# Crystals that contain tin and their maximum zone-centre phonon frequency without LO shift, mean nearest-neighbour distance and band gap

For 7 crystals that contain tin we calculated the maximum zone-centre phonon frequency without LO shift, mean nearest-neighbour distance and band gap with rSCAN in VASP, and the table collects those values.

| crystal | structure | max. phonon at Γ, no LO shift (cm⁻¹) | mean nearest-neighbour distance (Å) | band gap (eV) |
|---|---|---|---|---|
| SrSnO3 | cubic perovskite | 714 | 2.199 | 2.2 |
| GeSnO3 | cubic perovskite | 780 | 2.171 | 2.1 |
| SiSnC2 | P-4m2 | 723 | 1.983 | 1.4 |
| Si3Sn | P3m1 | 467 | 2.422 | 0.2 |
| Sn3TeSe2 | P-3m1 | 151 | 3.043 | 0.0 |
| BaSnO3 | cubic perovskite | 617 | 2.241 | 1.4 |
| CaSnO3 | cubic perovskite | 768 | 2.175 | 2.6 |

For maximum zone-centre phonon frequency without LO shift, the two ends are GeSnO3 at 780 cm⁻¹ and Sn3TeSe2 at 151 cm⁻¹. A crystal with a higher maximum zone-centre phonon frequency without LO shift here usually has a smaller mean nearest-neighbour distance, though it isn't a strict rule. Against the trend, GeSnO3 has a higher maximum zone-centre phonon frequency without LO shift than SiSnC2, 780 cm⁻¹ against 723 cm⁻¹, and a mean nearest-neighbour distance that is larger, 2.171 Å against 1.983 Å. Take the 4 crystals that contain oxygen. Their mean maximum zone-centre phonon frequency without LO shift is 720 cm⁻¹. For the remaining crystals it's 447 cm⁻¹.